The 10 crystals of space group Cmmm in the following table were each treated with MACE-MPA-0 in MACE 0.3.16, and the table shows the calculated Poisson's ratio and density.

```
crystal     Poisson's ratio  density (g/cm³)
ScNiPt4               0.359            14.55
Co2WMo                0.336            12.68
Zr2HfVN4              0.276             8.52
MnFe2Ni5              0.271             8.43
In3CoNi2              0.293             8.20
YCo4Ni                0.313             7.65
TaCrO4                0.290             7.29
ZrTiNi4Si4            0.289             6.01
TaNbAl6               0.208             5.90
TiSiGe2O8             0.239             5.11
```

- ScNiPt4 has the highest density in the table, at 14.55 g/cm³, whereas the lowest density belongs to TiSiGe2O8, at 5.11 g/cm³.
- On the whole, the density is higher where the Poisson's ratio is higher.
- YCo4Ni and Zr2HfVN4 go against this tendency. The Poisson's ratio is higher for YCo4Ni (0.313) than for Zr2HfVN4 (0.276), whereas the density of YCo4Ni, 7.65 g/cm³, is lower than that of Zr2HfVN4, 8.52 g/cm³.
- TaCrO4 likewise does not follow the trend when set against MnFe2Ni5. Its Poisson's ratio is higher (0.290 versus 0.271), whereas its density is lower (7.29 g/cm³ versus 8.43 g/cm³).